Formation energy, density of states near the Fermi level and volume per atom for a set of crystals of space group P3m1

For this exercise I calculated the formation energy, density of states near the Fermi level and volume per atom of 8 crystals of space group P3m1 with r2SCAN, running the unnamed code, and collected the results in the table below.

```
crystal	formation energy (eV/atom)	DOS within 0.2 eV of the Fermi level (states/eV per atom)	volume per atom (Å³)
HfTiNbN3	-1.65	0.4	10.6
ZrMo3CN3	-0.64	0.4	10.6
NbMo3CN3	-0.63	0.3	10.3
TaSi3C4	-0.16	0.3	11.3
TaSi4C5	-0.19	0.3	11.1
MoSi3C4	-0.06	0.2	11.0
B4PN3	-0.65	0.0	7.2
Al4PN3	-1.14	0.0	12.5
```

In this table, volume per atom and formation energy are not related in any clear way.